## Computed maximum atomic spin moment and gap between filled and empty levels for phosphorus-doped crystals

For 8 phosphorus-doped crystals, the maximum atomic spin moment and gap between filled and empty levels were calculated with mBJ, using VASP 6.6.1, and are collected in the table. Structural relaxation had been carried out separately, with r2SCAN, prior to these calculations.

| crystal | crystal structure | defect | max. spin moment of an atom (μB) | gap between filled and empty levels (eV) |
|---|---|---|---|---|
| Mg2SeS | P-4m2 | P-doped, cell of 32 atoms | 0.4 | 0.000 |
| Al2O3 | R-3 | P-doped, cell of 40 atoms | 0.4 | 2.910 |
| AlInO3 | P6_3/mmc | P-doped, cell of 30 atoms | 0.4 | 0.000 |
| Al2SiO5 | Pnma | P-doped, cell of 32 atoms | 0.5 | 2.999 |
| CaTe2 | Pa-3 | P-doped, cell of 24 atoms | 0.3 | 0.000 |
| TiSi4C5 | Cm | P-doped, cell of 30 atoms | 0.2 | 0.000 |
| GeSn3O8 | Pmmm | P-doped, cell of 24 atoms | 0.4 | 1.287 |
| SiGeSn2O8 | Immm | P-doped, cell of 24 atoms | 0.5 | 1.800 |

Among the listed crystals, 5 contain oxygen. Their mean gap between filled and empty levels is 1.799 eV, compared with 0.000 eV for the rest. In general, the gap between filled and empty levels is larger where the maximum atomic spin moment is larger. An exception is seen for P-doped SiGeSn2O8 and P-doped Al2O3: P-doped SiGeSn2O8 has the larger maximum atomic spin moment of the two (0.5 μB against 0.4 μB), yet its gap between filled and empty levels is smaller (1.800 eV against 2.910 eV).